## Computed Young's modulus, band gap, lattice parameter c and density for crystals of space group P31m that contain tin

The table below gives Young's modulus, band gap, lattice parameter c and density for 8 crystals of space group P31m that contain tin. All values were obtained from r2SCAN calculations carried out in the unnamed plane-wave code.

<table>
<tr><th>crystal</th><th>Young's modulus (GPa)</th><th>band gap (eV)</th><th>c (Å)</th><th>density (g/cm³)</th></tr>
<tr><td>SiGe6Sn5</td><td>95</td><td>0.00</td><td>7.0027</td><td>5.36</td></tr>
<tr><td>Si6GeSn5</td><td>108</td><td>0.34</td><td>6.9039</td><td>4.43</td></tr>
<tr><td>Si9GeSn2</td><td>138</td><td>0.37</td><td>6.5820</td><td>3.46</td></tr>
<tr><td>Si2GeSn</td><td>123</td><td>0.46</td><td>6.7222</td><td>4.27</td></tr>
<tr><td>Si6Ge5Sn</td><td>141</td><td>0.49</td><td>6.5408</td><td>4.05</td></tr>
<tr><td>Si9Ge2Sn</td><td>148</td><td>0.50</td><td>6.4835</td><td>3.31</td></tr>
<tr><td>Si2SnC</td><td>189</td><td>0.55</td><td>6.1099</td><td>4.46</td></tr>
<tr><td>SiSn5C6</td><td>258</td><td>1.73</td><td>5.6962</td><td>6.43</td></tr>
</table>

The ranking by Young's modulus is the exact reverse of the ranking by lattice parameter c. Among these crystals, SiSn5C6 has the highest Young's modulus, 258 GPa, and SiGe6Sn5 the lowest, 95 GPa.